Calculated formation energy, minimum direct gap, effective electron mass and effective hole mass of 8 crystals that contain aluminium are collected in the table. All values were obtained with PW91 in VASP.

| crystal | structure | formation energy (eV/atom) | minimum direct gap (eV) | electron mass (mₑ) | hole mass (mₑ) |
|---|---|---|---|---|---|
| Al3In2Sb5 | R3m | -0.156 | 0.3 | 0.030 | 0.1 |
| AlGa2P2N | Imm2 | -0.454 | 0.4 | 0.105 | 0.2 |
| Al2AsP | R3m | -0.594 | 2.1 | 0.328 | 0.3 |
| YAlAsP | Pmm2 | -0.718 | 0.8 | 0.432 | 0.8 |
| ScAlO3 | cubic perovskite | -2.962 | 2.2 | 0.627 | 0.6 |
| Sc2AlGaO6 | P-6m2 | -3.069 | 3.2 | 0.552 | 1.2 |
| ScAlO3 | P4/mbm | -3.145 | 2.2 | 0.812 | 0.7 |
| ScAlO3 | C2/c | -3.281 | 3.9 | 2.622 | 0.9 |

A larger minimum direct gap is, in most cases, accompanied by a lower formation energy. Al2AsP departs from this trend. Its minimum direct gap is larger than that of YAlAsP (2.1 eV against 0.8 eV), yet its formation energy is higher (-0.594 eV/atom against -0.718 eV/atom). For the 4 crystals that contain oxygen, the mean minimum direct gap is 2.9 eV. The remaining crystals average 0.9 eV. Values of the minimum direct gap lie between 0.3 eV, for Al3In2Sb5, and 3.9 eV, for ScAlO3 (C2/c).

Some of these crystals exist only on paper, and calculations of this kind cannot show whether all of them can be made.